### Densities of states near the Fermi level in crystals that contain hafnium, calculated values

The table holds 9 crystals that contain hafnium. It lists their densities of states near the Fermi level. GPAW was used to compute these with PBE. Mean atomic mass is taken from the formula. It is not part of the computed results.

```
crystal            DOS within 0.2 eV of the Fermi level (states/eV per atom)  mean atomic mass (u)
MgHf2IN3 (P4/mmm)                                                      0.226                    79
Zr3HfSi3Ge (Pm)                                                        0.259                    76
HfWSi (P3m1)                                                           0.492                   130
HfAu2 (I4/mmm)                                                         0.516                   191
HfV2SiC2 (P3m1)                                                        0.611                    55
ZrHfCuP (P2_1/m)                                                       0.654                    91
HfCoSi2 (Pmma)                                                         0.752                    73
HfPt (CsCl type)                                                       0.802                   187
ZrHf2V (Imm2)                                                          1.377                   125
```

Of all crystals here, ZrHf2V has the highest density of states near the Fermi level. Its value is 1.377 states/eV per atom. The lowest density of states near the Fermi level is that of MgHf2IN3, at 0.226 states/eV per atom. No clear link between the density of states near the Fermi level and the mean atomic mass appears in this table. Calculations of this kind do not show whether all of these crystals can be made. Some exist only on paper.